Here are 13 films that contain yttrium. For each one we give the ionisation energy and band gap, calculated with HSE06@PBE in GPAW 26.7.0. The crystal structures were relaxed beforehand with a different method, PBE.

| crystal | crystal structure | film | ionisation energy (eV) | band gap (eV) |
|---|---|---|---|---|
| KNaY2F8(11-20) | – | 8 Å, Na at the surface | 9.8 | 8.532 |
| KYF4(11-20) | – | 8 Å, K at the surface | 9.4 | 8.447 |
| RbKY2F8(11-20) | – | 8 Å, Rb at the surface | 9.3 | 8.413 |
| YTaO4(010) | P2/c | 11.1 Å | 8.8 | 6.086 |
| Y2Al2SeO5(11-20) | – | 11 Å, Se at the surface | 7.6 | 3.893 |
| Ba2YTaO6(110) | Fm-3m | 6.0 Å | 6.1 | 3.581 |
| Y2O3(11-20) | P-3m1 | 7.3 Å | 5.6 | 4.201 |
| Y2Se2S(11-20) | P-6m2 | 4.4 Å | 5.5 | 2.039 |
| Y2Si3N4O3(100) | P-42_1m | 11.5 Å | 5.4 | 2.871 |
| LaYO3(11-20) | P3m1 | 9.5 Å | 5.3 | 4.173 |
| YInB2N4(010) | Cm | 5.8 Å | 5.2 | 1.887 |
| LiYNCl(11-20) | R3m | 3.5 Å | 4.4 | 2.807 |
| YGa3O6(0001) | – | 9 Å, Y at the surface | 3.9 | 2.934 |

The band gap spans a range from 1.887 eV for YInB2N4(010) to 8.532 eV for KNaY2F8(11-20). Compare the ionisation energy with the band gap. On the whole, a higher ionisation energy comes with a larger band gap. Compare Y2Se2S(11-20) with YGa3O6(0001). The ionisation energy is 5.5 eV for Y2Se2S(11-20) and 3.9 eV for YGa3O6(0001). By the tendency, you would expect the opposite of what we find: the band gap of Y2Se2S(11-20) is smaller, 2.039 eV against 2.934 eV. The 3 crystals that contain fluorine have a mean band gap of 8.464 eV. For the others the mean is 3.447 eV.